Minimum direct gap, electron affinity, ionisation energy and mean nearest-neighbour distance of films with (11-20) faces

The table below holds minimum direct gap, electron affinity, ionisation energy and mean nearest-neighbour distance for 11 films with (11-20) faces. All values were calculated with PBE using GPAW.

| crystal | crystal structure | film | minimum direct gap (eV) | electron affinity (eV) | ionisation energy (eV) | mean nearest-neighbour distance (Å) |
|---|---|---|---|---|---|---|
| RbYS2(11-20) | R-3m | 4.1 Å | 3.0 | 2.21 | 5.2 | 2.7919 |
| NaAgBrCl(11-20) | R3m | 4.1 Å | 3.1 | 3.46 | 6.5 | 2.5097 |
| ZnCd2TeSe2(11-20) | P3m1 | 4.4 Å | 2.0 | 3.67 | 5.6 | 2.5383 |
| Pb2TeSe(11-20) | R-3m | 9.0 Å | 1.0 | 3.76 | 4.8 | 2.9330 |
| Zn2SeS(11-20) | P3m1 | 9.9 Å | 2.1 | 3.77 | 5.9 | 2.3469 |
| GaSb(11-20) | wurtzite | 8.8 Å | 1.2 | 3.83 | 4.8 | 2.6626 |
| AlIn2SbAs2(11-20) | P3m1 | 8.7 Å | 1.0 | 3.95 | 4.9 | 2.6006 |
| In2CS(11-20) | R3m | 3.8 Å | 1.5 | 4.18 | 5.2 | 2.2299 |
| CuAgBr2(11-20) | R3m | 8.4 Å | 1.0 | 4.21 | 5.2 | 2.4798 |
| Cd2SeS(11-20) | R-3m | 8.0 Å | 0.3 | 4.92 | 5.2 | 2.5867 |
| HgAs2O6(11-20) | P-31m | 7.4 Å | 2.2 | 5.05 | 7.1 | 1.8430 |

In most rows a larger mean nearest-neighbour distance goes with a lower ionisation energy. Counterexample: mean nearest-neighbour distance of NaAgBrCl(11-20) is larger than that of In2CS(11-20) (2.5097 Å, 2.2299 Å), yet the ionisation energy of NaAgBrCl(11-20) is higher (6.5 eV, 5.2 eV). RbYS2(11-20) and AlIn2SbAs2(11-20) also go against the trend: RbYS2(11-20) has the larger mean nearest-neighbour distance (2.7919 Å vs. 2.6006 Å), but its ionisation energy is higher (5.2 eV vs. 4.9 eV). The largest mean nearest-neighbour distance belongs to Pb2TeSe(11-20) (2.9330 Å) and the smallest to HgAs2O6(11-20) (1.8430 Å).